We calculated maximum atomic spin moment and gap between filled and empty levels for 14 point defects in crystals that contain nitrogen with RPBE in SIESTA, and the results are collected in the table below. The geometries were taken as relaxed with PBE, a different method from the one used for these results.

```
crystal,crystal structure,defect,max. spin moment of an atom (μB),gap between filled and empty levels (eV)
Si3N4,P31c,"S-doped, cell of 28 atoms",0.17,0.0
AlBN2,Cm,"B vacancy (site 2 of 2), −0.5% biaxial strain in the (001) plane, cell of 31 atoms",0.74,0.0
GaAlN2,P3m1,"Pb-doped, cell of 36 atoms",0.22,0.0
AlN,wurtzite,"N vacancy, cell of 35 atoms",0.17,0.0
Si5GeN8,I-4,"Si vacancy (site 2 of 2), cell of 27 atoms",0.55,0.0
Cs2CdFeC6N6,Fm-3m,"N vacancy, cell of 31 atoms",0.80,0.0
Si2GeN4,Pm,"Ge vacancy (site 2 of 2), cell of 27 atoms",0.86,0.0
Ge3N4,I-43d,"F interstitial, cell of 29 atoms",0.12,0.0
ScAlN2,R-3m,"Sc vacancy, cell of 27 atoms",0.13,0.0
Al2InN3,Cmc2_1,"In vacancy, cell of 47 atoms",0.66,0.1
TiPN3,Amm2,"C-doped, cell of 30 atoms",0.52,0.2
BaSiN2,Cmce,"C-doped, cell of 32 atoms",0.48,0.3
SiGeN2O,Cm,25% Bi,0.28,0.3
Si3Ge3N8,R3,"N vacancy (next to 1 Ge and 2 Si), cell of 27 atoms",0.43,0.4
```

Of all the crystals listed, the Ge vacancy in Si2GeN4 has the largest maximum atomic spin moment (0.86 μB) and the F interstitial in Ge3N4 the smallest (0.12 μB). Knowing the maximum atomic spin moment of a crystal here tells you little about its gap between filled and empty levels.